Crystals that contain indium and their mean nearest-neighbour distance and effective hole mass

For 8 crystals that contain indium, mean nearest-neighbour distance and effective hole mass were calculated with SIESTA at the PW91 level, and the results are collected below. Only the mean atomic mass does not come from the calculations, since it follows directly from the formula.

```
crystal     structure  mean nearest-neighbour distance (Å)  hole mass (mₑ)  mean atomic mass (u)
Al2In3BN6        P31m                               1.8389           0.354                  41.1
Sc2AlInO6          R3                               1.9990           1.820                  32.8
Y2Al3In3N8       R-3m                               2.2440           0.718                  44.7
Ga5In3N8           Pm                               2.0137           0.224                  50.3
Al2GaInO6          Cm                               1.8756           2.708                  33.5
AlInAs2           R3m                               2.5408           0.072                  72.9
GaInP2            R3m                               2.4499           0.132                  61.6
Al2In2AsP3         Cm                               2.4680           0.197                  56.4
```

Where the mean atomic mass is higher, the effective hole mass is usually smaller. Against this trend, Y2Al3In3N8 has a higher mean atomic mass than Al2In3BN6 (44.7 u and 41.1 u), but its effective hole mass of 0.718 mₑ is larger than the 0.354 mₑ of Al2In3BN6. At 2.708 mₑ, the effective hole mass of Al2GaInO6 is the largest in the set, while AlInAs2 comes lowest with 0.072 mₑ.

From calculations of this kind alone, it cannot be said whether every one of these crystals can be made. Some exist only on paper.